## Calculated formation energy and density of states near the Fermi level for crystals that contain tin

For 12 crystals that contain tin, formation energy and density of states near the Fermi level were calculated with r2SCAN, using GPAW 26.7.0. The table gives the results. Unlike the other columns, the mean atomic mass needs no calculation. The formula fixes it.

\begin{tabular}{lrrr}
\hline
crystal & mean atomic mass (u) & formation energy (eV/atom) & DOS within 0.2 eV of the Fermi level (states/eV per atom) \\
\hline
CuAu2Sn (Heusler) & 144.05 & 0.0430 & 0.255 \\
CaSnPb2 (P4/mmm) & 143.30 & -0.3850 & 0.328 \\
LiIr2Sn (Heusler) & 127.52 & -0.2956 & 0.245 \\
InCuSnBi (P3m1) & 126.51 & 0.0986 & 0.493 \\
In3Cu2Au2Sn (Pmm2) & 123.03 & -0.0952 & 0.309 \\
In3Ag3SnSb (Pm) & 113.57 & 0.0484 & 0.360 \\
AgSn (NiAs type) & 113.29 & 0.0968 & 0.356 \\
AgSn (R-3m) & 113.29 & 0.1348 & 0.321 \\
CaIn2Sn (P4/mmm) & 97.11 & -0.3999 & 0.456 \\
Co3SiSn3 (Cm) & 80.14 & 0.0448 & 0.529 \\
Ge3Sn2C3 (P3m1) & 61.42 & 0.6762 & 0.109 \\
SnAsO4 (I-4m2) & 42.94 & -1.2961 & 0.130 \\
\hline
\end{tabular}

Sorting by formation energy does not bring out any clear order in density of states near the Fermi level. 0.6762 eV/atom for Ge3Sn2C3 is the highest formation energy listed. The lowest is -1.2961 eV/atom, for SnAsO4.